Density of states near the Fermi level and Fermi velocity of crystals of three elements

For 13 crystals of three elements I have computed the density of states near the Fermi level and Fermi velocity with LDA, using Elk 10.4.9. The results are collected in the table below. I did not relax the structures with the method used for the properties but beforehand, with PBE. The column of mean atomic masses stands apart from the others: its values follow from the composition alone.

<table>
<tr><th>crystal</th><th>DOS within 0.2 eV of the Fermi level (states/eV per atom)</th><th>mean atomic mass (u)</th><th>mean Fermi velocity (×10⁵ m/s)</th></tr>
<tr><td>NaInO (P4/mmm)</td><td>0.2</td><td>51.3</td><td>5.18</td></tr>
<tr><td>LiGa2Pt (Heusler)</td><td>0.2</td><td>85.4</td><td>10.65</td></tr>
<tr><td>Li2InTl (F-43m)</td><td>0.2</td><td>83.3</td><td>7.33</td></tr>
<tr><td>K2InTl (F-43m)</td><td>0.3</td><td>99.3</td><td>5.30</td></tr>
<tr><td>LiGa2Ni (Heusler)</td><td>0.3</td><td>51.3</td><td>8.69</td></tr>
<tr><td>Mg2CuAg (P4/mmm)</td><td>0.3</td><td>55.0</td><td>11.10</td></tr>
<tr><td>Na2InTl (F-43m)</td><td>0.3</td><td>91.3</td><td>6.92</td></tr>
<tr><td>LiGa2Ru (Heusler)</td><td>0.4</td><td>61.9</td><td>7.06</td></tr>
<tr><td>TaNbC2 (P-3m1)</td><td>0.5</td><td>74.5</td><td>4.15</td></tr>
<tr><td>RuWN2 (P3m1)</td><td>0.6</td><td>78.2</td><td>3.55</td></tr>
<tr><td>TaBiS2 (R-3m)</td><td>0.7</td><td>113.5</td><td>4.29</td></tr>
<tr><td>CaCoO2 (P4/mmm)</td><td>0.8</td><td>32.8</td><td>2.78</td></tr>
<tr><td>CdCuS2 (P-4m2)</td><td>0.8</td><td>60.0</td><td>3.00</td></tr>
</table>

Looking down the table, I see that the crystals with a higher Fermi velocity mostly show a lower density of states near the Fermi level. I note an exception in LiGa2Ni and NaInO. Although LiGa2Ni has a higher Fermi velocity (8.69 ×10⁵ m/s) than NaInO (5.18 ×10⁵ m/s), its density of states near the Fermi level of 0.3 states/eV per atom is higher than the 0.2 states/eV per atom found for NaInO. Going down the group in the series Li2InTl 7.33 ×10⁵ m/s, Na2InTl 6.92 ×10⁵ m/s, K2InTl 5.30 ×10⁵ m/s, I find that the Fermi velocity decreases at every step.